Crystals that contain copper: mean nearest-neighbour distance, formation energy and density

Here we compare 11 crystals that contain copper. We calculate their mean nearest-neighbour distance, formation energy and density with r2SCAN-L, using VASP 6.6.1.

| crystal | mean nearest-neighbour distance (Å) | formation energy (eV/atom) | density (g/cm³) |
|---|---|---|---|
| In2CuAsSe2 (I-4m2) | 2.5395 | -0.4471 | 5.558 |
| Cu3AsS4 (P-43m) | 2.2827 | -0.2630 | 4.432 |
| In2Cu3Ag (P3m1) | 2.6683 | 0.1989 | 8.584 |
| Ti3AlCu2 (P4/mmm) | 2.7074 | -0.1767 | 5.574 |
| AlCuTe2 (I-42d) | 2.6025 | -0.4114 | 5.222 |
| CaCu2Sn2 (C2/m) | 2.6829 | -0.3092 | 6.302 |
| Ga2Cu3Ag (P3m1) | 2.6047 | 0.0634 | 8.474 |
| Cu3AsSe4 (P-43m) | 2.4071 | -0.1569 | 5.533 |
| Ga3Cu2 (P-3m1) | 2.4855 | -0.0217 | 7.311 |
| Al2Cu3Ag (P3m1) | 2.6014 | -0.0220 | 6.986 |
| InCu2 (C2/m) | 2.5850 | 0.0647 | 8.733 |

Where the density is higher, the formation energy tends to be higher too. The tendency fails for In2CuAsSe2 against Cu3AsS4: the density of In2CuAsSe2 is higher (5.558 g/cm³ versus 4.432 g/cm³), and still its formation energy is lower (-0.4471 eV/atom versus -0.2630 eV/atom). Of all entries, In2Cu3Ag shows the highest formation energy (0.1989 eV/atom), while In2CuAsSe2 shows the lowest formation energy (-0.4471 eV/atom).